## A look at density and volume per atom across crystals that contain gold

We calculated density and volume per atom for 16 crystals that contain gold with PET-MAD-S 1.6, using UPET, and put the results in the table below. The mean atomic mass follows directly from the chemical formula, so no calculation was needed for it.

| crystal | mean atomic mass (u) | density (g/cm³) | volume per atom (Å³) |
|---|---|---|---|
| AuI (Cmcm) | 161.9 | 9.26 | 29.03 |
| Cs2AuAsCl6 (Fm-3m) | 75.0 | 4.41 | 28.26 |
| InAuTeS (R3m) | 117.9 | 6.95 | 28.14 |
| Ca2AuBi (Heusler) | 121.5 | 7.35 | 27.44 |
| LaAu (CsCl type) | 167.9 | 10.53 | 26.48 |
| BaCaAu2Si2 (Pmm2) | 104.6 | 7.00 | 24.80 |
| InAuSn (R-3m) | 143.5 | 9.69 | 24.59 |
| In3AuSn (Cm) | 132.0 | 8.92 | 24.58 |
| RbIn2Au4 (I4/mcm) | 157.6 | 10.90 | 23.99 |
| In5AuS8 (F-43m) | 73.4 | 5.35 | 22.80 |
| Mg2CuAuSn2 (P-4m2) | 91.1 | 7.20 | 21.00 |
| Au2P3 (C2/m) | 97.4 | 8.45 | 19.13 |
| In5Ni2AuPd2 (Pm) | 110.1 | 9.85 | 18.57 |
| LiAuS (P6_3/mmc) | 78.7 | 7.17 | 18.22 |
| ZrAlAu (Imma) | 105.1 | 9.74 | 17.92 |
| Au3Pd (Cu3Au type) | 174.3 | 16.95 | 17.08 |

Au3Pd has the highest density here, 16.95 g/cm³. At the other end is Cs2AuAsCl6, with 4.41 g/cm³. In most cases, a crystal with a higher density also has a higher mean atomic mass.

It doesn't hold for Au2P3 compared with InAuTeS. Its density is higher (8.45 g/cm³ against 6.95 g/cm³), yet its mean atomic mass, at 97.4 u, is lower than that of InAuTeS, at 117.9 u. So InAuTeS has the heavier atoms and still the lower density. The reason is space: its atoms take up 28.14 Å³ each, against 19.13 Å³ for Au2P3. Of the crystals listed, 3 contain sulfur. Their density averages 6.49 g/cm³, against 9.25 g/cm³ for the remaining ones.